**Crystals that contain oxygen: formation energy and density of states near the Fermi level**

Using SIESTA 5.4.2 with BLYP, the formation energy and density of states near the Fermi level were calculated for 9 crystals that contain oxygen. The table below shows what came out.

```
crystal	structure	formation energy (eV/atom)	DOS within 0.2 eV of the Fermi level (states/eV per atom)
Sr2NbSnO6	P4/mmm	-2.703	0.1
Sr2ZrNbO6	P4/mmm	-3.289	0.3
Sr2HfNbO6	P4/mmm	-3.319	0.3
IrO2	rutile	-0.980	0.5
HfHClO	Pmm2	-1.224	0.6
Sr3MgO	Pm-3m	-1.227	0.8
HfWO4	P4/mmm	-2.567	0.9
Ba3MgO	Pm-3m	-1.162	0.9
CoAgO2	P4/mmm	-0.350	1.2
```

Comparing any two crystals in the table, the one with the higher density of states near the Fermi level will usually have the higher formation energy too. This is a general pattern rather than a rule without exceptions. We can see an exception when we compare HfWO4 with IrO2. HfWO4 has the higher density of states near the Fermi level (0.9 states/eV per atom against 0.5 states/eV per atom), and yet its formation energy of −2.567 eV/atom is lower than the −0.980 eV/atom of IrO2. If we pick out the 3 crystals that contain niobium, their mean formation energy comes to −3.104 eV/atom. The others have a mean formation energy of −1.252 eV/atom. The formation energy spans a range from −3.319 eV/atom for Sr2HfNbO6 up to −0.350 eV/atom for CoAgO2. These are the lowest and highest values in the table.